Calculated lattice parameter a and density are given here for 9 crystals of the CsCl type. The method is r2SCAN+rVV10, and the program is VASP 6.6.1. The column of mean atomic mass needs no calculation. The formula fixes it.

| crystal | mean atomic mass (u) | a (Å) | density (g/cm³) |
|---|---|---|---|
| LiF | 13 | 2.49 | 2.8 |
| AlO | 21 | 2.73 | 3.5 |
| BAs | 43 | 2.92 | 5.7 |
| BBi | 110 | 3.36 | 9.6 |
| PbS | 120 | 3.62 | 8.4 |
| CaSe | 60 | 3.62 | 4.2 |
| PbSe | 143 | 3.75 | 9.0 |
| LaAg | 123 | 3.79 | 7.5 |
| SnTe | 123 | 3.82 | 7.3 |

- In most pairs of crystals, the one with the higher mean atomic mass also has the larger lattice parameter a.
- One exception is PbSe. Its mean atomic mass of 143 u exceeds the 123 u of SnTe. Its lattice parameter a, 3.75 Å, is nevertheless smaller than the 3.82 Å of SnTe.
- At 3.82 Å, SnTe has the largest lattice parameter a in the table. At the other end stands LiF, with 2.49 Å.